Calculated defect formation energy and gap between filled and empty levels of point defects in crystals that contain oxygen

This table gives calculated values, not measured ones: the defect formation energy and gap between filled and empty levels of 10 point defects in crystals that contain oxygen, obtained with PBE in Quantum ESPRESSO 7.5.

```
crystal     crystal structure                                                               defect  defect formation energy (eV)  gap between filled and empty levels (eV)
HfSn3O8                  Cmmm                    Hf-on-Sn antisite (site 2 of 2), cell of 24 atoms                        -5.809                                       2.0
SiGeO4                     Pc                                  Si-on-Ge antisite, cell of 24 atoms                        -3.575                                       4.3
MgZnO2                   P3m1                    Mg-on-Zn antisite (site 1 of 3), cell of 36 atoms                        -2.438                                       1.8
LaYO3                      Cm                                     H interstitial, cell of 31 atoms                         1.946                                       0.3
Al2Ga2GeO8               C2/m                                    Cu interstitial, cell of 27 atoms                         3.274                                       0.0
Y2O3                    P-3m1  Y vacancy, +1% biaxial strain in the (0001) plane, cell of 29 atoms                         4.061                                       0.0
KNbO3                     R3m                                          O vacancy, cell of 34 atoms                         4.678                                       0.0
Y4AsClO4                 P2/m                            Y vacancy (site 2 of 2), cell of 29 atoms                         5.914                                       0.3
Ba2ZrTiO6               Fm-3m                                         Ba vacancy, cell of 29 atoms                         8.374                                       0.0
HfTiO4                P-42_1m                                         Hf vacancy, cell of 23 atoms                        15.866                                       0.0
```

Of all entries, the Hf vacancy in HfTiO4 reaches the highest defect formation energy (15.866 eV), while the Hf-on-Sn antisite in HfSn3O8 shows the lowest (-5.809 eV). A larger gap between filled and empty levels tends to go with a lower defect formation energy in this table. Counter to this tendency, the defect formation energy of the Y vacancy in Y4AsClO4 (5.914 eV) is higher than that of the Cu interstitial in Al2Ga2GeO8 (3.274 eV), even though the gap between filled and empty levels of the Y vacancy in Y4AsClO4 is larger (0.3 eV vs 0.0 eV). Defect energies here are for neutral defects, with the pure elements as the reference for added or removed atoms.